Exercise: volume per atom, formation energy and density for a set of crystals of three elements

Consider the following 9 crystals of three elements. Their volume per atom, formation energy and density were calculated using GPAW 26.7.0 at the LDA level, and the results are given in the table. We should add that the mean atomic mass comes from the formula of each crystal rather than from the calculations.

| crystal | mean atomic mass (u) | volume per atom (Å³) | formation energy (eV/atom) | density (g/cm³) |
|---|---|---|---|---|
| YAu2Sn (Heusler) | 150.4 | 20.22 | -0.77 | 12.3 |
| RuMoGe (P-6m2) | 89.9 | 13.99 | -0.19 | 10.7 |
| PtSiGe (half-Heusler) | 98.6 | 16.48 | -0.04 | 9.9 |
| CdHg2Te3 (I-4m2) | 149.4 | 33.03 | -0.23 | 7.5 |
| ScAlAg2 (Heusler) | 71.9 | 16.68 | -0.41 | 7.2 |
| MgZnCu (Imma) | 51.1 | 14.07 | -0.22 | 6.0 |
| Al2GaAs3 (Cmc2_1) | 58.1 | 22.36 | -0.41 | 4.3 |
| GeSeS (Pc) | 61.2 | 23.67 | -0.30 | 4.3 |
| SiGeP2 (P3m1) | 40.7 | 22.42 | -0.04 | 3.0 |

The mean atomic mass and the density broadly rise together: the crystals with a higher mean atomic mass are, for the most part, those with a higher density. Compare CdHg2Te3 with RuMoGe: CdHg2Te3 has the higher mean atomic mass, 149.4 u as against 89.9 u, and yet its density (7.5 g/cm³) is lower than that of RuMoGe (10.7 g/cm³). Even with its heavier atoms, CdHg2Te3 is less dense than RuMoGe. This is explained entirely by the volume per atom, 33.03 Å³ for CdHg2Te3 compared with 13.99 Å³ for RuMoGe, because density equals mean atomic mass over volume per atom.